I ran PBEsol calculations in Quantum ESPRESSO for 11 films with (11-20) faces and collected their band gap and ionisation energy in the table below.

<table>
<tr><th>crystal</th><th>crystal structure</th><th>film</th><th>band gap (eV)</th><th>ionisation energy (eV)</th></tr>
<tr><td>Zn2TeSe(11-20)</td><td>R3m</td><td>6.2 Å</td><td>1.62</td><td>5.4</td></tr>
<tr><td>LiAg2BrCl2(11-20)</td><td>P3m1</td><td>5.8 Å</td><td>2.07</td><td>6.4</td></tr>
<tr><td>InAuTe2(11-20)</td><td>R3m</td><td>9.1 Å</td><td>0.74</td><td>5.0</td></tr>
<tr><td>SiGe2Sn(11-20)</td><td>R3m</td><td>4.1 Å, H-capped</td><td>1.83</td><td>4.9</td></tr>
<tr><td>CsKPtC2(11-20)</td><td>–</td><td>10 Å, Cs at the surface</td><td>0.88</td><td>2.0</td></tr>
<tr><td>InBSbN(11-20)</td><td>P3m1</td><td>3.6 Å</td><td>0.70</td><td>4.6</td></tr>
<tr><td>GeS(11-20)</td><td>R3m</td><td>7.5 Å</td><td>0.87</td><td>4.9</td></tr>
<tr><td>MgCdSeS(11-20)</td><td>P3m1</td><td>6.3 Å</td><td>2.40</td><td>6.1</td></tr>
<tr><td>Cd2SeS(11-20)</td><td>–</td><td>8 Å, Se at the surface</td><td>1.78</td><td>5.9</td></tr>
<tr><td>GaInP2(11-20)</td><td>P3m1</td><td>10.0 Å</td><td>1.34</td><td>5.3</td></tr>
<tr><td>SrCaF4(11-20)</td><td>R-3m</td><td>5.9 Å</td><td>5.37</td><td>6.4</td></tr>
</table>

The data show a positive link between ionisation energy and band gap, although some crystals may not follow it. I find that GaInP2(11-20) and SiGe2Sn(11-20) break the tendency. GaInP2(11-20) has the higher ionisation energy (5.3 eV to 4.9 eV), while its band gap, 1.34 eV, is smaller than that of SiGe2Sn(11-20), 1.83 eV.